# Computed densities for crystals that contain calcium

The table lists the densities of 17 crystals that contain calcium, calculated with revPBE+D3(BJ) in CP2K 2026.2. The column with the mean atomic mass follows from the formula alone.

\begin{tabular}{lrr}
\hline
crystal & density (g/cm³) & mean atomic mass (u) \\
\hline
CaGe2Sn2 (P-3m1) & 5.587 & 84.6 \\
BaCa2PbO (P4/mmm) & 5.499 & 88.1 \\
Ba3Ca3InBiO2 (P-4m2) & 5.243 & 88.8 \\
Ba3Ca3GaBiO2 (P-4m2) & 5.129 & 84.3 \\
Ca3PbO (Pm-3m) & 5.096 & 68.7 \\
Ba3Ca3AlBiO2 (P-4m2) & 4.823 & 80.0 \\
Ca4BiSbO (I4mm) & 4.748 & 72.4 \\
Ca12Bi2Sb3PO3 (Fmm2) & 4.331 & 64.0 \\
Ca5CdO6 (P2/m) & 4.119 & 34.1 \\
Ca12BiSb3P2O3 (Fmm2) & 3.873 & 55.5 \\
Ca4SbPO (I4mm) & 3.381 & 47.0 \\
CaO (rock salt) & 3.363 & 28.0 \\
CaF2 (fluorite) & 3.079 & 26.0 \\
CaS (rock salt) & 2.684 & 36.1 \\
SrCa (Pmmn) & 2.296 & 63.8 \\
SrCa (Pmmm) & 2.295 & 63.8 \\
Na2CaOF2 (P4/mmm) & 2.284 & 23.3 \\
\hline
\end{tabular}

As a tendency, the mean atomic mass is higher for the crystals with a higher density. Ca5CdO6 and SrCa (Pmmn) run against this tendency. The density is 4.119 g/cm³ for Ca5CdO6 and 2.296 g/cm³ for SrCa (Pmmn), but the mean atomic mass of Ca5CdO6, 34.1 u, is lower than that of SrCa (Pmmn), 63.8 u. The lower density of SrCa (Pmmn) comes from its volume per atom of 46.2 Å³, compared with 13.7 Å³ for Ca5CdO6. This outweighs its heavier atoms. For SrCa (Pmmm) and Na2CaOF2, the density is 2.295 g/cm³ and 2.284 g/cm³, nearly the same, whereas the mean atomic mass is 63.8 u and 23.3 u. The density ranges from 2.284 g/cm³ for Na2CaOF2 to 5.587 g/cm³ for CaGe2Sn2. Crystals that contain barium, 4 in this table, reach a mean density of 5.173 g/cm³. The remaining crystals have a mean of 3.626 g/cm³.